Calculated surface energy and mean nearest-neighbour distance of films with (001) faces

The table below lists the surface energy and mean nearest-neighbour distance of 14 films with (001) faces, which I calculated with r2SCAN in VASP 6.6.1.

| crystal | crystal structure | film | surface energy (J/m²) | mean nearest-neighbour distance (Å) |
|---|---|---|---|---|
| NaBrO3(001) | P2_13 | 10.0 Å | 0.235 | 1.80 |
| BaBr2(001) | Pnma | 19.7 Å | 0.252 | 3.25 |
| AgReO4(001) | I4_1/a | 8.7 Å | 0.281 | 1.87 |
| MgAlPt2(001) | P2_1 | 14.9 Å | 1.251 | 2.57 |
| Al3Ru2(001) | I4/mmm | 7.1 Å | 1.459 | 2.51 |
| PtSi(001) | Pnma | 11.8 Å | 1.600 | 2.40 |
| HfN(001) | rock salt | 6.7 Å | 1.636 | 2.19 |
| MoO2(001) | P4_2/mnm | 4.0 Å | 1.667 | 1.93 |
| ScGaO3(001) | Pnma | 7.5 Å | 1.670 | 1.97 |
| GeO2(001) | P4_12_12 | 12.6 Å | 1.693 | 1.73 |
| CoSi(001) | P2_13 | 13.2 Å | 2.107 | 2.29 |
| Co2MoB4(001) | Immm | 18.5 Å | 2.505 | 1.93 |
| SiO2(001) | rutile | 4.0 Å | 3.263 | 1.65 |
| W3Mo2(001) | C2/m | 5.0 Å | 3.572 | 2.60 |

Within this set, the surface energy and the mean nearest-neighbour distance vary without any evident connection. In this set, the surface energy is highest for W3Mo2(001) and lowest for NaBrO3(001).